rev-vdW-DF2 calculations in CP2K give the volume per atom, formation energy and band gap of the 10 crystals of space group R3m that contain zinc listed here. The mean atomic mass is not a calculated result but follows from the formula.

| crystal | volume per atom (Å³) | mean atomic mass (u) | formation energy (eV/atom) | band gap (eV) |
|---|---|---|---|---|
| Zn2Cd2Te3Se | 31.1 | 102.2 | -0.445 | 0.310 |
| Mg2Zn3SeS4 | 22.0 | 45.2 | -1.094 | 1.437 |
| ZnPb3Se3S | 32.6 | 119.5 | -0.463 | 0.763 |
| Zn2SnSb2Te6 | 33.1 | 114.4 | -0.178 | 0.000 |
| ZnGeS3 | 19.6 | 46.8 | -0.415 | 0.000 |
| Zn3Cd2SeS4 | 23.0 | 62.8 | -0.776 | 0.943 |
| ZnCd3Se3S | 27.0 | 83.9 | -0.650 | 0.561 |
| Li2Zn | 17.0 | 26.4 | -0.046 | 0.000 |
| ZnCdSe2 | 26.5 | 83.9 | -0.608 | 0.468 |
| ZnSnN2 | 14.2 | 53.0 | 0.086 | 0.000 |

Averaged over the 6 crystals that contain selenium, the band gap is 0.747 eV, against 0.000 eV for the others. The band gap mostly falls as the formation energy rises: a higher formation energy tends to mean a smaller band gap. Exceptions exist. For ZnPb3Se3S, the formation energy is -0.463 eV/atom and the band gap 0.763 eV, for ZnCd3Se3S they are -0.650 eV/atom and 0.561 eV, so the formation energy of ZnPb3Se3S is higher while its band gap is larger.